# Elastic constant C33, shear modulus and minimum direct gap of crystals of space group I-42d

For 16 crystals of space group I-42d, we calculated the elastic constant C33, shear modulus and minimum direct gap with PBEsol, using the unnamed code. The results are collected in the table below.

```
crystal,C33 (GPa),shear modulus (GPa),minimum direct gap (eV)
CO2,309,127.66,8.069
ZnGeP2,130,51.30,1.243
LiBS2,83,37.45,2.210
AlCuTe2,80,25.63,1.141
ScCuSe2,79,8.65,1.264
InAlSb2,71,24.80,0.551
LiGaS2,64,21.60,2.995
LiAlS2,63,21.30,3.373
LiInS2,57,16.13,2.166
ScCuTe2,56,6.44,1.101
LiGaSe2,53,17.07,2.121
MgCdTe2,49,12.67,1.505
LiAlTe2,41,12.48,2.249
LiInTe2,38,10.32,1.468
NaInS2,24,8.82,1.955
SnO2,13,5.74,2.360
```

The largest minimum direct gap belongs to CO2, at 8.069 eV. The smallest belongs to InAlSb2, at 0.551 eV. In this table, the minimum direct gap and the shear modulus show no clear relation.